A comparison of minimum direct gaps among crystals that contain magnesium

Here we give the minimum direct gaps for 6 crystals that contain magnesium. These are calculated values, obtained with RPBE in VASP. The atomic positions and cell shapes had already been relaxed with r2SCAN, not with the method used for these calculations. The mean atomic mass column needs no calculation, since it is fixed by the formula of each crystal.

```
crystal        structure  minimum direct gap (eV)  mean atomic mass (u)
Mg2SiGeO6             R3                     4.02                 24.53
Mg2ZnCdO4         P4/mmm                     2.39                 36.30
Mg4TeS3               Pm                     2.31                 40.12
Mg2TiGeO6             R3                     3.14                 26.51
Mg3Zn2CdSe3S3       P31m                     1.98                 54.10
Mg2HfGeO6             R3                     4.52                 39.57
```

Where the mean atomic mass is higher, the minimum direct gap is usually smaller. Compare Mg2HfGeO6 and Mg2TiGeO6. The mean atomic mass of Mg2HfGeO6 (39.57 u) is higher than that of Mg2TiGeO6 (26.51 u), but the minimum direct gap of Mg2HfGeO6 (4.52 eV) is larger than that of Mg2TiGeO6 (3.14 eV).

Although the mean atomic mass of Mg4TeS3 (40.12 u) is close to that of Mg2HfGeO6 (39.57 u), their minimum direct gap differs clearly, at 2.31 eV and 4.52 eV. The minimum direct gap ranges from 1.98 eV for Mg3Zn2CdSe3S3 to 4.52 eV for Mg2HfGeO6.